Calculated band gap and effective electron mass for crystals of space group P-42m

Below are band gap and effective electron mass of 7 crystals of space group P-42m. All values come from PBE calculations in GPAW.

| crystal | band gap (eV) | electron mass (mₑ) |
|---|---|---|
| Zn2CdHgTe4 | 0.346 | 0.035 |
| MgCd3Se2S2 | 1.174 | 0.130 |
| MgZn2CdSe4 | 1.236 | 0.110 |
| YAl2InN4 | 1.288 | 0.217 |
| NaLi2TiCuSe4 | 1.572 | 1.214 |
| MgZn2CdS4 | 1.965 | 0.184 |
| NaLi2ZrCuSe4 | 2.067 | 0.897 |

Of the crystals listed, NaLi2ZrCuSe4 has the largest band gap (2.067 eV) and Zn2CdHgTe4 the smallest band gap (0.346 eV). In most cases, the band gap increases as the effective electron mass does. MgCd3Se2S2 departs from this. Its effective electron mass is larger than that of MgZn2CdSe4 (0.130 mₑ against 0.110 mₑ), yet its band gap is smaller (1.174 eV against 1.236 eV).